**A table of crystals of space group Cm with transverse speed of sound and maximum zone-centre phonon frequency without LO shift**

We ran PET-OMat-S in UPET 0.3.1 on 16 crystals of space group Cm. What came out is the transverse speed of sound and maximum zone-centre phonon frequency without LO shift you see in the table.

```
crystal       transverse speed of sound (km/s)  max. phonon at Γ, no LO shift (cm⁻¹)
Si9C                                       5.2                                 709.2
Nb3VC2N2                                   4.8                                 641.2
HfTi7Si8                                   4.3                                 455.6
Si7C5                                      4.2                                1478.2
ZrHf2TiN4                                  3.7                                 559.9
Al4InAs2P3                                 3.4                                 420.5
Co3NiRuSi10                                3.2                                 402.8
Ge3C                                       3.1                                 846.5
Al5InSb4As2                                2.6                                 344.8
In4AsP3                                    2.5                                 310.9
TiAlIn4As5P                                2.2                                 313.6
Ga3In4Sb4As3                               2.1                                 219.5
MnCdS2                                     2.0                                 289.4
Mg2Cd2TeSe3                                1.8                                 277.9
Ge6Te5Se                                   1.8                                 184.9
Zr2TaCo3                                   1.7                                 284.9
```

Put the maximum zone-centre phonon frequency without LO shift next to the transverse speed of sound. Mostly, when one goes up, so does the other. The trend isn't perfect. Compare Ge3C with HfTi7Si8. Maximum zone-centre phonon frequency without LO shift: 846.5 cm⁻¹ and 455.6 cm⁻¹. Transverse speed of sound: 3.1 km/s and 4.3 km/s. So Ge3C has the higher maximum zone-centre phonon frequency without LO shift, but its transverse speed of sound is lower.